We calculated the work function and density of states near the Fermi level of 8 films that contain copper with PBE+D3(BJ), using GPAW, and collected the results in the table below. Relaxation of the structures was done separately, with PBE.

```
crystal          crystal structure                     film  work function (eV)  DOS within 0.2 eV of the Fermi level (states/eV per atom)
AlCu(001)                        –  13 Å, Cu at the surface               4.292                                                       0.26
Cu2AgSn(010)                P2_1/m                    9.0 Å               4.474                                                       0.28
Al3Cu2Au(001)                    –  13 Å, Au at the surface               4.442                                                       0.30
Al3Cu2Ag(001)                    –  13 Å, Ag at the surface               4.067                                                       0.30
InCuAu(001)                   Cmcm                   11.3 Å               4.538                                                       0.36
MgCu2SnSe4(100)               C2/m                   12.6 Å               5.408                                                       0.39
Cu2As(001)                  P4/nmm                   11.9 Å               4.665                                                       0.42
InCuO2(11-20)                 P3m1                    7.0 Å               4.618                                                       0.64
```

By density of states near the Fermi level, InCuO2(11-20) comes out on top with 0.64 states/eV per atom and AlCu(001) at the bottom with 0.26 states/eV per atom. Crystals with a higher density of states near the Fermi level tend to have a larger work function as well. The tendency does not hold for InCuO2(11-20) and MgCu2SnSe4(100). With 0.64 states/eV per atom, InCuO2(11-20) has a higher density of states near the Fermi level than MgCu2SnSe4(100) (0.39 states/eV per atom), while its work function, 4.618 eV, is smaller than that of MgCu2SnSe4(100) (5.408 eV). In the table, 3 crystals contain aluminium. Their mean density of states near the Fermi level is 0.29 states/eV per atom, compared with 0.42 states/eV per atom for the rest.